**Calculated band gap and volume per atom of crystals that contain zinc**

This table contains calculated band gap and volume per atom for 13 crystals that contain zinc. Method: PBE. Program: VASP. The mean atomic mass derives from the composition alone and was not part of the calculations. The band gaps given here, calculated with PBE, are expected to be smaller than measured band gaps in most cases. PBE usually gives volumes slightly larger than measured, and therefore densities slightly too low.

| crystal | structure | band gap (eV) | volume per atom (Å³) | mean atomic mass (u) |
|---|---|---|---|---|
| ZnPd2 | Pnma | 0.00 | 14.8 | 92.74 |
| ZnSn2Se3 | P-3m1 | 0.00 | 24.9 | 89.95 |
| Cu2ZnSnSe4 | Amm2 | 0.00 | 24.0 | 78.38 |
| ZnAg2SnS4 | I-42m | 0.20 | 23.5 | 66.01 |
| Zn6TeSe2S3 | P4/mmm | 0.00 | 19.0 | 64.50 |
| ZnIn6SiN8 | P3m1 | 0.00 | 14.6 | 55.90 |
| Sr2ZnWO6 | P2_1/c | 3.12 | 13.0 | 52.05 |
| Zn2CdO3 | R3 | 0.22 | 13.8 | 48.53 |
| Mg2Zn2SeS3 | Pm | 1.96 | 22.5 | 44.32 |
| MgZn2N2 | P-3m1 | 0.17 | 11.3 | 36.62 |
| MgZn3Ge4O12 | C2 | 2.36 | 12.2 | 35.15 |
| Mg5Zn3O8 | R3m | 1.84 | 9.9 | 27.85 |
| ZnFeC2O6 | R-3 | 0.00 | 9.9 | 24.12 |

Crystals with a larger volume per atom tend to have a higher mean atomic mass. The tendency does not hold in every case. Compare ZnAg2SnS4 and ZnPd2: the former has the larger volume per atom (23.5 Å³ against 14.8 Å³), but its mean atomic mass is lower (66.01 u against 92.74 u). ZnPd2 and ZnIn6SiN8 have nearly the same volume per atom (14.8 Å³ and 14.6 Å³), but their mean atomic mass differs clearly: 92.74 u and 55.90 u. Among the 3 crystals that contain tin, the volume per atom averages 24.1 Å³. The other crystals average 14.1 Å³.